Logged here are 11 crystals of space group I-4m2 with their maximum zone-centre phonon frequency without LO shift, lattice parameter a, elastic constant C33 and density, computed at the GFN1-xTB level using tblite 0.8.0.

| crystal | max. phonon at Γ, no LO shift (cm⁻¹) | a (Å) | C33 (GPa) | density (g/cm³) |
|---|---|---|---|---|
| Ge4C | 462.2 | 3.7994 | 136.7 | 5.225 |
| Ga5SbAs4 | 240.6 | 4.1363 | 81.7 | 5.105 |
| Ga7SbAs6 | 243.8 | 4.1253 | 82.5 | 5.071 |
| Si4Ge5Pb | 316.6 | 4.1039 | 100.7 | 4.585 |
| AlIn2P3 | 364.8 | 4.1506 | 88.5 | 3.939 |
| AlGa2In2P5 | 388.8 | 4.0663 | 101.9 | 3.886 |
| NbSi4C5 | 755.0 | 3.1676 | 275.0 | 3.728 |
| Al2GaAsP2 | 399.7 | 3.9583 | 99.0 | 3.309 |
| Si5Sn | 454.3 | 4.0332 | 119.1 | 3.066 |
| Al3AsP2 | 405.5 | 3.9352 | 98.6 | 2.808 |
| Si9Sn | 457.2 | 4.0015 | 124.3 | 2.703 |

For elastic constant C33, the extremes are NbSi4C5 at 275.0 GPa and Ga5SbAs4 at 81.7 GPa, the former being the highest and the latter the lowest in the set. By and large, the maximum zone-centre phonon frequency without LO shift rises with the elastic constant C33. Crystals whose elastic constant C33 is higher tend to have a maximum zone-centre phonon frequency without LO shift that is higher. Si4Ge5Pb goes against this: its elastic constant C33 is higher than that of Al3AsP2 (100.7 GPa against 98.6 GPa), yet its maximum zone-centre phonon frequency without LO shift is lower (316.6 cm⁻¹ against 405.5 cm⁻¹). The 4 crystals that contain silicon have a mean elastic constant C33 of 154.8 GPa, against 98.4 GPa for the others.